Values of maximum shift of a host atom, defect formation energy and gap between filled and empty levels across point defects in crystals that contain nitrogen

For this entry we calculated the maximum shift of a host atom, defect formation energy and gap between filled and empty levels of 10 point defects in crystals that contain nitrogen, using PBEsol as implemented in Quantum ESPRESSO.

| crystal | crystal structure | defect | max. shift of a host atom (Å) | defect formation energy (eV) | gap between filled and empty levels (eV) |
|---|---|---|---|---|---|
| AlBN2 | P3m1 | B-on-Al antisite, cell of 36 atoms | 0.199 | 0.0 | 4.093 |
| Al3InN4 | Pm-3m | Al-on-In antisite, cell of 32 atoms | 0.113 | -4.9 | 2.024 |
| Al2GaInN4 | Pm | Ga-on-Al antisite (site 1 of 2), cell of 32 atoms | 0.051 | 1.8 | 1.740 |
| Si2CN4 | Aea2 | N-on-C antisite, cell of 28 atoms | 0.184 | 2.6 | 0.770 |
| YSc2AlN4 | C2/m | Y-on-Al antisite, cell of 32 atoms | 0.147 | -1.3 | 0.143 |
| Si3Ge3N8 | P-6 | Si-on-N antisite (next to 3 Si), cell of 28 atoms | 0.408 | 7.3 | 0.000 |
| AlGaPN | P3m1 | P-on-N antisite, cell of 36 atoms | 0.341 | 0.1 | 0.000 |
| Zr3Si3N8 | R3 | Cu interstitial, cell of 29 atoms | 0.274 | 3.1 | 0.000 |
| Li4NF | I4_1/a | N vacancy, cell of 23 atoms | 0.339 | 3.8 | 0.000 |
| SiGe5N8 | F-43m | N vacancy (next to 3 Ge and 1 Si), cell of 27 atoms | 0.072 | 3.4 | 0.000 |

The gap between filled and empty levels and the defect formation energy mostly move in opposite directions here, with a few crystals out of step. Take the Ga-on-Al antisite in Al2GaInN4 (gap between filled and empty levels 1.740 eV, defect formation energy 1.8 eV) and the Y-on-Al antisite in YSc2AlN4 (gap between filled and empty levels 0.143 eV, defect formation energy -1.3 eV). The first has the larger gap between filled and empty levels, but its defect formation energy is higher, which goes against the trend. Split the table in two: the 5 crystals that contain aluminium average -0.9 eV in defect formation energy, and the rest average 4.0 eV. We treat the defects as neutral, and the defect energies are given for exchange of atoms with the pure elements.